The table collects calculated lattice parameter a and net spin moment per atom for 6 crystals of space group Pmmm that contain copper. The method was PBE, and the program VASP. The column for mean atomic mass is included for comparison. It is fixed by the formula rather than obtained from the calculations.

```json
[
  {"crystal": "La2Ni5Cu5", "mean atomic mass (u)": 74.08, "a (Å)": 3.970, "net moment per atom (μB)": 0.0},
  {"crystal": "TiCoCu2", "mean atomic mass (u)": 58.47, "a (Å)": 2.592, "net moment per atom (μB)": 0.1},
  {"crystal": "Y2Ni5Cu5", "mean atomic mass (u)": 65.75, "a (Å)": 3.962, "net moment per atom (μB)": 0.0},
  {"crystal": "CoCuPt2", "mean atomic mass (u)": 128.16, "a (Å)": 2.741, "net moment per atom (μB)": 0.7},
  {"crystal": "GaFe2Cu2Ag3", "mean atomic mass (u)": 79.01, "a (Å)": 3.831, "net moment per atom (μB)": 0.6},
  {"crystal": "Mn6CuPt5", "mean atomic mass (u)": 114.05, "a (Å)": 2.915, "net moment per atom (μB)": 2.1}
]
```

By and large, net spin moment per atom and mean atomic mass rise together in this table, with a larger net spin moment per atom usually meaning a higher mean atomic mass. An exception is TiCoCu2: its net spin moment per atom is larger than that of La2Ni5Cu5 (0.1 μB against 0.0 μB), yet its mean atomic mass is lower (58.47 u against 74.08 u).